# Crystals that contain oxygen: minimum direct gaps

This section collects minimum direct gaps for 14 crystals that contain oxygen. The values are results of WC calculations carried out with GPAW 26.7.0. The crystal structures used here had been relaxed beforehand with r2SCAN. Note on the table: the mean atomic mass follows from the formula and is not an output of the calculations.

```
crystal,minimum direct gap (eV),mean atomic mass (u)
W3MoO12 (I4mm),0.33,52.47
NaCoO2 (R-3m),0.96,28.48
Hf2TiSiO8 (Pm),1.93,46.74
Ta3VO10 (Amm2),2.00,53.84
SiO2 (fluorite),2.24,20.03
Hf2N2O (Cc),2.33,80.20
BaSrTi2O6 (Amm2),2.37,41.67
PbTeO3 (P2_1/m),2.46,76.56
Si2GeSnO8 (Imm2),2.67,31.29
SiGeN2O (P2_1),3.90,28.95
LaLuMgO4 (Aem2),3.95,57.45
HfO2 (P4_2/nmc),4.71,70.16
SiO2 (P3_221),6.30,20.03
BeO (wurtzite),7.51,12.51
```

The minimum direct gap ranges from 0.33 eV for W3MoO12 to 7.51 eV for BeO. For these crystals, knowing the minimum direct gap says little about the mean atomic mass.